The minimum direct gaps of crystals that contain sulfur

For a first look at crystals that contain sulfur, the table shows the minimum direct gaps of 9 of them, as calculated with r2SCAN in VASP. The mean atomic mass in the table is not a result of the calculations. It follows directly from the chemical formula.

```
crystal        structure  minimum direct gap (eV)  mean atomic mass (u)
Mg2SO             P4/mmm                     3.98                    24
CaYPS             P4/mmm                     0.23                    48
Sr2CaS3            P-3m1                     3.44                    52
MgCu2GeSe2S2          C2                     0.80                    56
Zn3TeSeS            P3m1                     0.87                    72
In3BiS6           P2_1/m                     2.01                    75
Zn2CdSn3Se3S3       P31m                     1.18                    78
Cs4Au6S5            P31m                     2.60                   125
Pb4Se3S             Pmmm                     0.60                   137
```

Of all the crystals in the table, Mg2SO has the largest minimum direct gap, 3.98 eV, and CaYPS has the smallest, 0.23 eV. Knowing the mean atomic mass of a crystal here does not tell you much about its minimum direct gap. If you take only the 4 crystals that contain selenium, their minimum direct gap averages 0.86 eV, compared with 2.45 eV for the rest.